### Data on Grüneisen parameter and Young's modulus for crystals of three elements

Using VASP with PBEsol, we calculated the Grüneisen parameter and Young's modulus of 13 crystals of three elements, and the results are collected in the table.

```
crystal            Grüneisen parameter at 300 K  Young's modulus (GPa)
NiSbS (P2_13)                              1.51                  152.2
Lu2ZrB6 (R-3m)                             1.29                  466.9
ZnSiAs2 (I-42d)                            0.71                  111.1
HfTaN2 (P-3m1)                             1.96                  509.7
SrPd2As2 (I4/mmm)                          2.31                   99.1
ZrSiO (P4/nmm)                             1.98                  298.3
TlCu2Se2 (I4/mmm)                          1.86                   52.1
Nb6IrSn (Pm-3)                             1.80                  224.9
Al3InSb4 (P-43m)                           0.52                   67.4
NiCu2Hg (P4/mmm)                           2.38                  155.6
BaSb2O6 (P-31m)                            0.65                  108.6
ZrPd2Si2 (I4/mmm)                          2.01                  163.1
AlIn2N3 (P3m1)                             0.75                  168.6
```

Sorted by Grüneisen parameter, the crystals fall in no recognizable order of Young's modulus. Mean Young's modulus: 309.4 GPa for the 3 crystals that contain zirconium, 164.9 GPa for the others.